## Calculated lattice parameter c and shear modulus of crystals of space group Cmm2 that contain oxygen

For 11 crystals of space group Cmm2 that contain oxygen, lattice parameter c and shear modulus were calculated with VASP 6.6.1 at the PBEsol level, and the results are collected below.

| crystal | c (Å) | shear modulus (GPa) |
|---|---|---|
| SiGePb2O8 | 6.25 | 78 |
| Zr2GeSnO8 | 6.33 | 98 |
| Hf2GeSnO8 | 6.27 | 105 |
| HfGe2SnO8 | 6.12 | 110 |
| HfSiSn2O8 | 6.17 | 111 |
| SiGeSn2O8 | 6.03 | 117 |
| TaNbW2O8 | 5.62 | 120 |
| HfSiGeSnO8 | 5.99 | 121 |
| Hf2SiGeO8 | 6.04 | 126 |
| Si2GeSnO8 | 5.77 | 146 |
| HfSi2GeO8 | 5.79 | 148 |

In general, the shear modulus is lower where the lattice parameter c is larger, with some exceptions. Against this trend, Hf2SiGeO8 has a larger lattice parameter c than TaNbW2O8 (6.04 Å and 5.62 Å), but its shear modulus of 126 GPa is higher than the 120 GPa of TaNbW2O8.